# Computed density of states near the Fermi level, density and volume per atom for crystals that contain niobium

We calculated the density of states near the Fermi level, density and volume per atom of 10 crystals that contain niobium with PBEsol, using VASP, and collected the results in the table below.

\begin{tabular}{lrrr}
\hline
crystal & DOS within 0.2 eV of the Fermi level (states/eV per atom) & density (g/cm³) & volume per atom (Å³) \\
\hline
Nb2W (Fmmm) & 0.90 & 12.2 & 16.768 \\
TiTa2NbC4 (Cmmm) & 0.33 & 10.7 & 10.728 \\
Nb3Sb2 (R-3m) & 0.69 & 8.3 & 20.790 \\
Nb3VN5 (Cm) & 0.33 & 7.0 & 10.562 \\
NbP (Cmcm) & 0.55 & 6.9 & 14.912 \\
Nb3Si4As2 (C222) & 0.33 & 6.7 & 14.903 \\
TiNbAl3Co3 (P-4m2) & 1.01 & 6.2 & 13.241 \\
TiNb2O6 (P-3m1) & 0.96 & 6.2 & 9.815 \\
NbV3Si3Ge (Pm) & 0.56 & 6.0 & 13.884 \\
NaLiNb2S6 (R32) & 0.12 & 3.4 & 19.848 \\
\hline
\end{tabular}

The volume per atom does not follow the density of states near the Fermi level in any clear way. In the table, 3 crystals contain titanium. Their mean volume per atom is 11.261 Å³, compared with 15.952 Å³ for the rest.